## Computed formation energies of selected crystals of space group P4/mmm

We calculated the formation energies of 8 crystals of space group P4/mmm with PBE, using CP2K. The results are summarized in the table. Mean atomic masses are derived from the formulas and are not outputs of the calculations.

```json
[
  {"crystal": "BaSr2Zr3O9", "mean atomic mass (u)": 49, "formation energy (eV/atom)": -3.2727},
  {"crystal": "Sr3Ti2NbO9", "mean atomic mass (u)": 40, "formation energy (eV/atom)": -3.0572},
  {"crystal": "Hf3GeO8", "mean atomic mass (u)": 61, "formation energy (eV/atom)": -2.8342},
  {"crystal": "Rb2ScTa2O8", "mean atomic mass (u)": 54, "formation energy (eV/atom)": -2.3941},
  {"crystal": "BaTi2SnS6", "mean atomic mass (u)": 54, "formation energy (eV/atom)": -1.1447},
  {"crystal": "Ti2SiGe", "mean atomic mass (u)": 49, "formation energy (eV/atom)": -0.4766},
  {"crystal": "V6PdPt", "mean atomic mass (u)": 76, "formation energy (eV/atom)": -0.1800},
  {"crystal": "InCu2Ag", "mean atomic mass (u)": 87, "formation energy (eV/atom)": 0.0595}
]
```

The formation energy is highest for InCu2Ag and lowest for BaSr2Zr3O9, with values of 0.0595 eV/atom and -3.2727 eV/atom. As a rule, the mean atomic mass is higher where the formation energy is higher, though the trend is not strict. Compare Ti2SiGe with Hf3GeO8: the formation energy is -0.4766 eV/atom for Ti2SiGe and -2.8342 eV/atom for Hf3GeO8, so Ti2SiGe has the higher formation energy. Its mean atomic mass, however, is lower, 49 u against 61 u. On average, the formation energy is -2.8895 eV/atom for the 4 crystals that contain oxygen, and -0.4355 eV/atom for the rest.